**Calculated maximum shift of a host atom and defect formation energy for point defects in crystals that contain sulfur**

I ran PBE+D3(BJ) calculations in GPAW for 17 point defects in crystals that contain sulfur, and the table collects their maximum shift of a host atom and defect formation energy.

```
crystal   crystal structure                                                                    defect  max. shift of a host atom (Å)  defect formation energy (eV)
HfSeS                    Cm                       Hf vacancy (next to 3 S and 3 Se), cell of 26 atoms                            2.0                           6.4
WMoSeS3                P3m1                                        S-on-Mo antisite, cell of 24 atoms                            0.1                           5.7
SnS2              CdI2 type    Sn vacancy, −2.4% biaxial strain in the (0001) plane, cell of 26 atoms                            0.8                           4.5
HfNbS4                P-3m1                                S vacancy (next to 3 Hf), cell of 23 atoms                            0.0                           4.0
W4Te3S5                  Pm                                 S vacancy (site 1 of 5), cell of 23 atoms                            0.0                           4.0
NbWMo2S8               Pmm2                                 S vacancy (site 4 of 4), cell of 23 atoms                            0.1                           3.3
W3MoSe7S               P3m1                                Se vacancy (site 4 of 7), cell of 35 atoms                            0.1                           3.1
Ga4Se3S                P3m1                                Se vacancy (site 1 of 3), cell of 31 atoms                            0.2                           2.8
Al4Se3S                P3m1                                Al vacancy (site 3 of 4), cell of 31 atoms                            1.2                           2.5
NbS2               P6_3/mmc                                              Nb vacancy, cell of 23 atoms                            0.1                           2.3
Sn2SeS3                P3m1  S interstitial, +1% biaxial strain in the (0001) plane, cell of 25 atoms                            1.2                           1.2
ZrSnSeS3               P3m1                                          S interstitial, cell of 25 atoms                            1.1                           0.9
Ga2SeS                 P3m1                          S-on-Se antisite (site 1 of 2), cell of 32 atoms                            0.0                          -0.4
TaMoS4                P-6m2                                       Ta-on-Mo antisite, cell of 24 atoms                            0.0                          -0.6
Hf2TeS3                P3m1                                          O interstitial, cell of 25 atoms                            0.5                          -1.4
NbWS4                 P-6m2                                         Li interstitial, cell of 25 atoms                            0.1                          -2.1
NbWSe2S2               P3m1                                         Li interstitial, cell of 25 atoms                            0.1                          -2.2
```

I see no clear relation between maximum shift of a host atom and defect formation energy in this table. The highest defect formation energy in the table belongs to the Hf vacancy in HfSeS (6.4 eV), the lowest to the Li interstitial in NbWSe2S2 (-2.2 eV). For the defects, I used the neutral state and the pure elements as the source and sink of atoms.